Table of crystals that contain cadmium with their band gap and effective electron mass

The following table collects calculated band gap and effective electron mass for 10 crystals that contain cadmium. We obtain them with PBEsol in VASP 6.6.1. We use crystal structures that PBE relaxed beforehand. The calculations do not produce the mean atomic mass. It follows from the formula.

```
crystal	band gap (eV)	electron mass (mₑ)	mean atomic mass (u)
MgZn2CdO4 (P-42m)	0.72	0.16	41
K6CdCl8 (Fm-3m)	4.02	0.60	42
CdSnO3 (R32)	0.34	0.14	56
CdZnS2 (P3m1)	1.18	0.13	60
Mg2Cd4Se5S (P3m1)	0.84	0.11	77
Li2CdSiTe4 (I-4)	1.62	0.59	83
CdPbS2 (P3m1)	1.17	0.41	96
Cd3TeSeS (Imm2)	0.32	0.04	96
CdPbSeS (P3m1)	1.00	0.22	108
CdPbSeS (R3m)	0.60	0.21	108
```

The smallest band gap belongs to Cd3TeSeS (0.32 eV), the largest band gap to K6CdCl8 (4.02 eV). In most cases, a crystal with a larger band gap also shows a larger effective electron mass. Compare CdZnS2 with CdPbSeS (R3m): the band gap is 1.18 eV for CdZnS2 and 0.60 eV for CdPbSeS (R3m), while the effective electron mass is 0.13 mₑ and 0.21 mₑ. So the crystal with the larger band gap here has the smaller effective electron mass. With 1.18 eV and 1.17 eV, CdZnS2 and CdPbS2 almost match in band gap, yet they reach an effective electron mass of 0.13 mₑ and 0.41 mₑ.